# Calculated formation energy and band gap of crystals that contain oxygen

The 11 crystals that contain oxygen in the following table are characterised by their formation energy and band gap, each value being the result of a calculation with revPBE in SIESTA. As is usual for revPBE, the band gaps obtained here are likely to be smaller than measured ones.

| crystal | structure | formation energy (eV/atom) | band gap (eV) |
|---|---|---|---|
| HfO2 | rutile | -3.3662 | 3.8 |
| Ti2GeO6 | C222 | -2.4592 | 3.6 |
| TiO2 | C2/m | -2.9686 | 2.7 |
| SrCaTi2O6 | Cmcm | -3.1829 | 2.0 |
| Ti2SnPb3O9 | P4/mmm | -1.9338 | 1.8 |
| SiO2 | fluorite | -1.3386 | 1.4 |
| Mg3ZnCd2O6 | C2/m | -1.7835 | 1.4 |
| SnSiO4 | Cmmm | -1.7061 | 1.2 |
| MgTi2O4 | Cmcm | -2.7372 | 0.0 |
| SrNiSO | Pmmm | -1.1749 | 0.0 |
| LaAgO3 | cubic perovskite | -1.3889 | 0.0 |

A tendency can be seen between the two properties, in that a larger band gap usually comes with a lower formation energy. Compare SiO2 and MgTi2O4. Although the band gap of SiO2 is larger (1.4 eV against 0.0 eV), its formation energy (-1.3386 eV/atom) is higher than the -2.7372 eV/atom of MgTi2O4. The comparison of Ti2GeO6 with SrCaTi2O6 also runs against the trend. With a band gap of 3.6 eV, Ti2GeO6 exceeds the 2.0 eV of SrCaTi2O6 and thus has the larger band gap, but its formation energy (-2.4592 eV/atom) is higher than the value of -3.1829 eV/atom obtained for SrCaTi2O6.